Calculated band gaps of crystals that contain nitrogen

We calculated the band gaps of 9 crystals that contain nitrogen with PBE+D3(BJ). The calculations were run in VASP 6.6.1. The results are in the table. The crystal structures were relaxed with PBE before these calculations. The mean atomic mass follows from the formula alone. It is not a result of the calculations.

```json
[
  {"crystal": "InN", "structure": "wurtzite", "mean atomic mass (u)": 64.4, "band gap (eV)": 0.00},
  {"crystal": "AlN", "structure": "wurtzite", "mean atomic mass (u)": 20.5, "band gap (eV)": 4.04},
  {"crystal": "In8P3N5", "structure": "P3m1", "mean atomic mass (u)": 67.6, "band gap (eV)": 0.00},
  {"crystal": "AlGaPN", "structure": "Pm", "mean atomic mass (u)": 35.4, "band gap (eV)": 0.00},
  {"crystal": "ZnGeN2", "structure": "P2_1/c", "mean atomic mass (u)": 41.5, "band gap (eV)": 1.48},
  {"crystal": "Sn3N4", "structure": "P6_3/m", "mean atomic mass (u)": 58.9, "band gap (eV)": 0.00},
  {"crystal": "B5P3N2", "structure": "Imm2", "mean atomic mass (u)": 17.5, "band gap (eV)": 0.60},
  {"crystal": "Al2Ga3N5", "structure": "I-4m2", "mean atomic mass (u)": 33.3, "band gap (eV)": 2.29},
  {"crystal": "AlGaIn2N4", "structure": "P3m1", "mean atomic mass (u)": 47.8, "band gap (eV)": 0.41}
]
```

In most cases, a higher mean atomic mass goes with a smaller band gap. There may be exceptions. Al2Ga3N5 and B5P3N2 go against this trend. The mean atomic mass of Al2Ga3N5 is higher (33.3 u against 17.5 u). But its band gap is larger (2.29 eV against 0.60 eV). AlGaIn2N4 and AlGaPN do not follow the trend either. The band gap of AlGaIn2N4 (0.41 eV) is larger than the band gap of AlGaPN (0.00 eV). This is even though the mean atomic mass of AlGaIn2N4 (47.8 u) is higher than that of AlGaPN (35.4 u). 4 crystals in the table contain aluminium. Their mean band gap is 1.69 eV. The other crystals have a mean band gap of 0.42 eV.